Crystals of space group P-3m1: calculated volume per atom and elastic constant C33

Using SevenNet, I obtained the volume per atom and elastic constant C33 of 9 crystals of space group P-3m1 at the SevenNet-l3i5+D3(BJ) level. These calculated values are listed in the table.

<table>
<tr><th>crystal</th><th>volume per atom (Å³)</th><th>C33 (GPa)</th></tr>
<tr><td>Mg3Bi2</td><td>27.5</td><td>73.46</td></tr>
<tr><td>HfSn4Se10</td><td>25.9</td><td>30.23</td></tr>
<tr><td>Mg3Sb2</td><td>25.5</td><td>80.96</td></tr>
<tr><td>HfTiS4</td><td>19.9</td><td>52.46</td></tr>
<tr><td>CeCuSiH</td><td>14.9</td><td>119.91</td></tr>
<tr><td>Sr5Ta2Nb2O15</td><td>13.5</td><td>188.32</td></tr>
<tr><td>YGa2InO6</td><td>12.2</td><td>244.91</td></tr>
<tr><td>ZnAl2SnO6</td><td>11.2</td><td>81.08</td></tr>
<tr><td>Zr2GeO6</td><td>10.6</td><td>296.82</td></tr>
</table>

The elastic constant C33 and the volume per atom broadly run against each other in this table. A higher elastic constant C33 usually comes with a smaller volume per atom. I find a departure from this tendency in Sr5Ta2Nb2O15 and ZnAl2SnO6. The elastic constant C33 is 188.32 GPa for Sr5Ta2Nb2O15 and 81.08 GPa for ZnAl2SnO6, so it is higher for Sr5Ta2Nb2O15, yet the volume per atom of Sr5Ta2Nb2O15, 13.5 Å³, is larger than the 11.2 Å³ of ZnAl2SnO6. Of the crystals in the table, 4 contain oxygen. Their elastic constant C33 averages 202.78 GPa, against 71.40 GPa for all others. With elastic constants C33 of 80.96 GPa and 81.08 GPa, Mg3Sb2 and ZnAl2SnO6 are almost alike in this respect. Their volumes per atom, however, are distinctly different: 25.5 Å³ and 11.2 Å³. The calculated elastic constant C33 is lowest for HfSn4Se10, with 30.23 GPa, and highest for Zr2GeO6, with 296.82 GPa.